**Volume per atom and shear modulus in a set of crystals of space group Im-3m**

For 9 crystals of space group Im-3m, the volume per atom and shear modulus were calculated with PBEsol using VASP, and the results are collected in the table below.

```
crystal,volume per atom (Å³),shear modulus (GPa)
Mg4Tl3Ag,21.884,7.2
CsRb3Cl4,30.662,11.4
Cs4IBr3,40.478,8.9
Al4Ni3Os,12.260,85.8
Cs3RbF4,22.236,11.9
Ca12SiSn3O4,21.438,49.8
Al4CoRu3,12.781,113.1
Ca12Si3SnO4,20.663,52.0
TiAl3Ni4,12.102,78.4
```

In terms of shear modulus, Al4CoRu3 (113.1 GPa) and Mg4Tl3Ag (7.2 GPa) mark the two ends of the range. As a rule, though not without exceptions, the crystals with a higher shear modulus are those with a smaller volume per atom. CsRb3Cl4 and Mg4Tl3Ag illustrate an exception: the shear modulus of CsRb3Cl4 (11.4 GPa) is higher than that of Mg4Tl3Ag (7.2 GPa), but the volume per atom of CsRb3Cl4 (30.662 Å³) is larger than that of Mg4Tl3Ag (21.884 Å³). A mean shear modulus of 92.4 GPa is found for the 3 crystals that contain aluminium, and one of 23.5 GPa for those that do not.